Elemental crystals: volume per atom and density

Below are 7 elemental crystals with their volume per atom and density. We computed them with PBEsol+D4, using GPAW.

```
crystal	volume per atom (Å³)	density (g/cm³)
Au (fcc)	16.52	19.80
Cu (P6_3/mmc)	11.21	9.41
Zn (fcc)	13.76	7.89
Te (P3_121)	30.60	6.92
Ge (Cmcm)	17.82	6.77
As (Pm-3m)	18.96	6.56
Ga (Cmcm)	19.26	6.01
```

- Crystals with a higher density mostly have a smaller volume per atom.
- Compare Te and As. Te has a higher density (6.92 g/cm³, against 6.56 g/cm³ for As), but a larger volume per atom (30.60 Å³, against 18.96 Å³).
- For Te, the mean atomic mass is 127.60 u. For As, it is 74.92 u. Because density is mean atomic mass divided by volume per atom, these heavier atoms make Te the denser one despite its larger volume per atom.